Calculated Debye temperature, volume per atom, Poisson's ratio and elastic constant C12 for a set of crystals of the CsCl type

Calculations with SIESTA 5.4.2 at the PBE level supply the Debye temperature, volume per atom, Poisson's ratio and elastic constant C12 of the 16 crystals of the CsCl type assembled in the table.

<table>
<tr><th>crystal</th><th>elastic Debye temperature (K)</th><th>volume per atom (Å³)</th><th>Poisson's ratio</th><th>C12 (GPa)</th></tr>
<tr><td>AlCo</td><td>615.95</td><td>11.653</td><td>0.2457</td><td>131.33</td></tr>
<tr><td>RuSi</td><td>501.80</td><td>12.796</td><td>0.3131</td><td>121.78</td></tr>
<tr><td>AlRh</td><td>478.33</td><td>13.622</td><td>0.2919</td><td>146.75</td></tr>
<tr><td>ZrRu</td><td>390.60</td><td>17.554</td><td>0.3052</td><td>112.62</td></tr>
<tr><td>TiCu</td><td>380.16</td><td>14.562</td><td>0.3376</td><td>117.07</td></tr>
<tr><td>AlIr</td><td>373.09</td><td>13.752</td><td>0.3234</td><td>200.14</td></tr>
<tr><td>HfRu</td><td>343.60</td><td>17.174</td><td>0.2943</td><td>114.52</td></tr>
<tr><td>HfOs</td><td>333.40</td><td>17.370</td><td>0.2770</td><td>136.27</td></tr>
<tr><td>NbW</td><td>313.71</td><td>17.073</td><td>0.3521</td><td>169.02</td></tr>
<tr><td>NbV</td><td>243.85</td><td>15.974</td><td>0.4330</td><td>137.15</td></tr>
<tr><td>LaMg</td><td>242.04</td><td>31.177</td><td>0.2440</td><td>30.10</td></tr>
<tr><td>LuAu</td><td>210.03</td><td>21.901</td><td>0.3188</td><td>80.53</td></tr>
<tr><td>LaAg</td><td>164.84</td><td>27.417</td><td>0.3710</td><td>53.14</td></tr>
<tr><td>LiPb</td><td>154.50</td><td>23.109</td><td>0.3121</td><td>25.07</td></tr>
<tr><td>RbAu</td><td>106.62</td><td>35.846</td><td>0.2074</td><td>7.04</td></tr>
<tr><td>CsAu</td><td>104.10</td><td>40.617</td><td>0.2303</td><td>8.26</td></tr>
</table>

In most of these crystals a larger volume per atom is matched by a lower Debye temperature, although this holds as a tendency rather than a rule. One departure from the trend concerns ZrRu and NbV. Although the volume per atom of ZrRu is larger, at 17.554 Å³ compared with 15.974 Å³, its Debye temperature is higher, 390.60 K against 243.85 K.